The values below are calculated, not measured. They give the band gaps of 10 crystals of space group Immm that contain oxygen, from PBE runs in GPAW. The structures used here come from an earlier relaxation with PBEsol. Note one point about the mean atomic mass. It is taken from the formula, not calculated.

| crystal | band gap (eV) | mean atomic mass (u) |
|---|---|---|
| Li2HfO3 | 4.11 | 40.06 |
| Hf3TiO8 | 2.67 | 59.28 |
| Zr2HfTiO8 | 2.62 | 44.73 |
| Hf2SiSnO8 | 2.18 | 52.65 |
| Hf2SiGeO8 | 1.70 | 48.81 |
| Ti3SiO8 | 1.62 | 24.97 |
| K2TiO3 | 0.91 | 29.01 |
| HfTiTa2O8 | 0.00 | 59.69 |
| Hf2NbWO8 | 0.00 | 63.48 |
| Ti2TaNbO8 | 0.00 | 41.47 |

No clear pattern connects the band gap with the mean atomic mass in this table.